Crystals of the NiAs type: computed minimum optical phonon frequency, lattice parameter c and volume per atom

The minimum optical phonon frequency, lattice parameter c and volume per atom of 17 crystals of the NiAs type, calculated at the r2SCAN level with VASP, are listed in the table.

| crystal | min. optical phonon at Γ (cm⁻¹) | c (Å) | volume per atom (Å³) |
|---|---|---|---|
| CoB | 278.3 | 3.773 | 8.0 |
| TiAs | 190.5 | 6.041 | 17.7 |
| TiSn | 121.8 | 6.698 | 22.3 |
| CuSn | 109.3 | 5.008 | 18.6 |
| CoS | 109.2 | 5.233 | 12.3 |
| PdSn | 105.1 | 5.580 | 20.2 |
| TaS | 99.2 | 6.708 | 15.3 |
| PdS | 86.3 | 5.778 | 16.3 |
| CdAu | 79.0 | 5.462 | 22.3 |
| InSn | 74.5 | 6.513 | 29.0 |
| PtSn | 74.2 | 5.476 | 20.2 |
| PdTe | 73.0 | 5.741 | 21.8 |
| PtPb | 70.2 | 5.517 | 22.4 |
| PtBi | 67.8 | 5.539 | 23.0 |
| PtSb | 50.4 | 5.531 | 20.9 |
| AuSn | 49.0 | 5.580 | 22.9 |
| PbTe | -28.0 | 7.929 | 35.5 |

The volumes per atom range from 8.0 Å³ for CoB to 35.5 Å³ for PbTe. A higher minimum optical phonon frequency is generally accompanied by a smaller volume per atom, although the trend is not strict. This tendency is not followed by TiSn and PdS. Although the minimum optical phonon frequency of TiSn is higher (121.8 cm⁻¹ against 86.3 cm⁻¹), its volume per atom of 22.3 Å³ is larger than the 16.3 Å³ of PdS. A mean volume per atom of 14.6 Å³ is found for the 3 crystals that contain sulfur, and of 21.8 Å³ for the others. By convention, imaginary phonon frequencies are shown as negative numbers in the table. Any such frequency implies that the structure is not stable in its present form.